# Calculated Young's modulus and elastic constant C44 of crystals of space group P3m1

The table below lists the Young's modulus and elastic constant C44 of 16 crystals of space group P3m1, calculated with PET-OMat-S in UPET 0.3.1.

| crystal | Young's modulus (GPa) | C44 (GPa) |
|---|---|---|
| Cd6TeS5 | 44 | 14 |
| ZnCd2CuO4 | 55 | 15 |
| CdCo2O3 | 68 | 17 |
| Pd3Pt2Ge2Sn3 | 17 | 17 |
| Li18Si3Sn5 | 52 | 18 |
| Si3GeSn2 | 58 | 23 |
| Al2GaAs2N | 85 | 33 |
| Al4CoCu3 | 102 | 34 |
| Zn4Be4SeS7 | 102 | 34 |
| CoCu2Ag | 122 | 37 |
| Zn5CoO6 | 110 | 37 |
| Al4Ni2Ru2Mo | 48 | 41 |
| InCuPd2 | 80 | 42 |
| AlGaBP3 | 143 | 51 |
| Al3In3PN5 | 142 | 52 |
| HfTaVC3 | 449 | 206 |

The data suggest that the elastic constant C44 is generally higher in crystals whose Young's modulus is higher. One departure from the trend involves Al2GaAs2N and Al4Ni2Ru2Mo: Al2GaAs2N has the higher Young's modulus of the two (85 GPa versus 48 GPa) but the lower elastic constant C44 (33 GPa versus 41 GPa). The trend is also broken by Al4CoCu3 relative to InCuPd2: despite a higher Young's modulus (102 GPa versus 80 GPa), Al4CoCu3 shows an elastic constant C44 of 34 GPa, which is lower than the 42 GPa of InCuPd2.